Below are 10 point defects in crystals that contain phosphorus. For each one the outward shift of the neighbours and maximum shift of a host atom were calculated with PBEsol, using VASP.

```json
[
  {"crystal": "AlIn2SbP2", "crystal structure": "P3m1", "defect": "In vacancy (site 1 of 4), cell of 35 atoms", "mean outward shift of neighbours (Å)": -0.478, "max. shift of a host atom (Å)": 0.58},
  {"crystal": "AlIn3Sb2P2", "crystal structure": "R3m", "defect": "Al vacancy, cell of 31 atoms", "mean outward shift of neighbours (Å)": -0.463, "max. shift of a host atom (Å)": 2.04},
  {"crystal": "Al5SbAs3P", "crystal structure": "Cm", "defect": "Al vacancy (next to 2 As and 2 Sb), cell of 29 atoms", "mean outward shift of neighbours (Å)": -0.320, "max. shift of a host atom (Å)": 0.54},
  {"crystal": "Al2In4Sb5P", "crystal structure": "P3m1", "defect": "P-on-In antisite (site 3 of 4), cell of 36 atoms", "mean outward shift of neighbours (Å)": -0.097, "max. shift of a host atom (Å)": 0.13},
  {"crystal": "Ca3Ag3AsP2", "crystal structure": "P-6", "defect": "P vacancy (next to 6 Ag and 3 Ca), cell of 26 atoms", "mean outward shift of neighbours (Å)": -0.054, "max. shift of a host atom (Å)": 0.11},
  {"crystal": "TaWMo2P4", "crystal structure": "Amm2", "defect": "P vacancy (next to 3 Mo, 2 Ta and 1 W), cell of 23 atoms", "mean outward shift of neighbours (Å)": 0.009, "max. shift of a host atom (Å)": 0.06},
  {"crystal": "Al3AsP2", "crystal structure": "P3m1", "defect": "As-on-Al antisite (next to 1 As and 3 P), −1.2% biaxial strain in the (0001) plane, cell of 24 atoms", "mean outward shift of neighbours (Å)": 0.106, "max. shift of a host atom (Å)": 0.12},
  {"crystal": "Mg3P2", "crystal structure": "P-3m1", "defect": "Mg vacancy (6-fold site), cell of 29 atoms", "mean outward shift of neighbours (Å)": 0.132, "max. shift of a host atom (Å)": 0.23},
  {"crystal": "Al4AsP3", "crystal structure": "P-43m", "defect": "Al-on-P antisite, cell of 32 atoms", "mean outward shift of neighbours (Å)": 0.159, "max. shift of a host atom (Å)": 0.22},
  {"crystal": "B5P4N", "crystal structure": "Cm", "defect": "P vacancy (site 1 of 4), cell of 29 atoms", "mean outward shift of neighbours (Å)": 0.177, "max. shift of a host atom (Å)": 0.64}
]
```

In this table, knowing the outward shift of the neighbours does not tell us much about the maximum shift of a host atom.